We calculated the defect formation energy, maximum shift of a host atom and outward shift of the neighbours of 9 point defects in crystals that contain arsenic with r2SCAN, using the unnamed plane-wave code. The results are collected in the table.

```json
[
  {"crystal": "Ga3In3SbAs5", "crystal structure": "P3m1", "defect": "Ga vacancy (site 1 of 3), cell of 35 atoms", "defect formation energy (eV)": 3.426, "max. shift of a host atom (Å)": 0.316, "mean outward shift of neighbours (Å)": -0.09},
  {"crystal": "In6As5P", "crystal structure": "P3m1", "defect": "As vacancy (site 4 of 5), cell of 35 atoms", "defect formation energy (eV)": 2.907, "max. shift of a host atom (Å)": 0.367, "mean outward shift of neighbours (Å)": -0.32},
  {"crystal": "Ga3In4AsP6", "crystal structure": "Cm", "defect": "P vacancy (site 2 of 6), cell of 27 atoms", "defect formation energy (eV)": 3.226, "max. shift of a host atom (Å)": 0.457, "mean outward shift of neighbours (Å)": -0.16},
  {"crystal": "ZnSnSbAs", "crystal structure": "R3m", "defect": "As-on-Sn antisite, cell of 28 atoms", "defect formation energy (eV)": 0.810, "max. shift of a host atom (Å)": 0.096, "mean outward shift of neighbours (Å)": -0.09},
  {"crystal": "LaOs4As12", "crystal structure": "Im-3", "defect": "Os vacancy, cell of 33 atoms", "defect formation energy (eV)": 2.897, "max. shift of a host atom (Å)": 0.032, "mean outward shift of neighbours (Å)": -0.01},
  {"crystal": "Ga3InAs4", "crystal structure": "P-43m", "defect": "As vacancy, cell of 31 atoms", "defect formation energy (eV)": 3.239, "max. shift of a host atom (Å)": 0.933, "mean outward shift of neighbours (Å)": -0.24},
  {"crystal": "Ca3As2P", "crystal structure": "P-62m", "defect": "As-on-P antisite, cell of 36 atoms", "defect formation energy (eV)": 0.028, "max. shift of a host atom (Å)": 0.055, "mean outward shift of neighbours (Å)": 0.06},
  {"crystal": "Ga2AsP", "crystal structure": "R3m", "defect": "Ga-on-As antisite, cell of 28 atoms", "defect formation energy (eV)": 2.550, "max. shift of a host atom (Å)": 0.074, "mean outward shift of neighbours (Å)": -0.01},
  {"crystal": "Al2GaAs2P", "crystal structure": "P3m1", "defect": "As-on-Al antisite (next to 3 As and 1 P), cell of 24 atoms", "defect formation energy (eV)": 2.825, "max. shift of a host atom (Å)": 0.194, "mean outward shift of neighbours (Å)": 0.14}
]
```

The largest outward shift of the neighbours in the table belongs to the As-on-Al antisite in Al2GaAs2P, at 0.14 Å. The smallest belongs to the As vacancy in In6As5P, at -0.32 Å. Crystals with a larger maximum shift of a host atom mostly have a smaller outward shift of the neighbours. The tendency does not hold for the As-on-Al antisite in Al2GaAs2P and the Os vacancy in LaOs4As12. With 0.194 Å against 0.032 Å, the As-on-Al antisite in Al2GaAs2P has the larger maximum shift of a host atom, but with 0.14 Å against -0.01 Å, its outward shift of the neighbours is larger. If we separate the 4 crystals that contain indium from the rest, their mean outward shift of the neighbours is -0.20 Å, against 0.02 Å for the rest.

All defects considered here are neutral. Their energies refer to atoms exchanged with the pure elements.